### Results for crystals of space group R-3m: mean nearest-neighbour distance, effective hole mass and isotopically pure lattice thermal conductivity at 300 K

Each row below is one of 6 crystals of space group R-3m, with its mean nearest-neighbour distance, effective hole mass and isotopically pure lattice thermal conductivity at 300 K as calculated by the unnamed code using r2SCAN.

| crystal | mean nearest-neighbour distance (Å) | hole mass (mₑ) | lattice thermal conductivity at 300 K, single isotopes (W/(m K)) |
|---|---|---|---|
| Mg2GaIn3O8 | 2.043 | 1.37 | 17.01 |
| SiGe5N8 | 1.904 | 0.77 | 53.64 |
| Sc2AlIn2N5 | 2.223 | 0.65 | 7.84 |
| Si3Ge3N8 | 1.834 | 0.65 | 52.43 |
| HfGe5N8 | 1.942 | 0.45 | 11.51 |
| YSc2In2N5 | 2.309 | 0.44 | 9.16 |

The highest isotopically pure lattice thermal conductivity at 300 K in this set belongs to SiGe5N8 (53.64 W/(m K)). The lowest belongs to Sc2AlIn2N5 (7.84 W/(m K)). As a rule of thumb for this set, the larger the mean nearest-neighbour distance, the lower the isotopically pure lattice thermal conductivity at 300 K, with some exceptions.

An example that goes the other way: the mean nearest-neighbour distance of Mg2GaIn3O8 (2.043 Å) is larger than that of HfGe5N8 (1.942 Å), and still Mg2GaIn3O8 has a higher isotopically pure lattice thermal conductivity at 300 K, 17.01 W/(m K) compared with 11.51 W/(m K). If you split the table, the 3 crystals that contain indium come to a mean isotopically pure lattice thermal conductivity at 300 K of 11.34 W/(m K), compared with 39.19 W/(m K) for the rest.